# Crystals that contain nickel: calculated volume per atom and density

This table gathers calculated values of volume per atom and density for 19 crystals that contain nickel. The calculations used PBEsol and were run in the unnamed plane-wave code. The mean atomic mass is set by the formula, not by the calculations.

```
crystal	structure	volume per atom (Å³)	mean atomic mass (u)	density (g/cm³)
In2NiCu	C2/m	17.3	88.0	8.43
Co2Ni2SiGe3	P1	12.6	60.2	7.95
Ni6PdPtSi8	Pm	12.6	54.9	7.25
NiCu2	Immm	10.9	61.9	9.41
InNiAg	I4mm	15.7	93.8	9.92
Ni8CN	P4/mmm	10.0	49.6	8.26
NiSi	P6_3/mmc	14.9	43.4	4.82
CoNiCu	P3m1	10.7	60.4	9.39
Ni2AsBr	P-6m2	15.7	68.1	7.19
LaAlNi4	P-6m2	14.5	66.8	7.67
K2NiF4	I4/mmm	14.7	30.4	3.43
In2Ni4CuAg	Pm	13.5	79.5	9.79
In4Ni	Ccce	21.9	103.6	7.84
NiPdSi2	Pmn2_1	13.2	55.3	6.94
Ni2Pt2SiGe	P4mm	13.0	101.4	12.98
Nb3Ni	Cu3Au type	15.9	84.4	8.83
NiAs2	Pa-3	15.5	69.5	7.45
NiCuSn8	C222	22.7	107.2	7.83
La11In9Ni4	Cmmm	26.0	116.5	7.45
```

The volume per atom and the mean atomic mass broadly rise together: where the volume per atom is larger, the mean atomic mass is mostly higher. An exception appears for K2NiF4 and NiCu2, where K2NiF4 has the larger volume per atom (14.7 Å³ against 10.9 Å³) but a lower mean atomic mass (30.4 u against 61.9 u).

For the 5 crystals that contain indium, the volume per atom averages 18.9 Å³. The other crystals average 14.1 Å³. In this set, the volume per atom spans 10.0 Å³ (Ni8CN) to 26.0 Å³ (La11In9Ni4).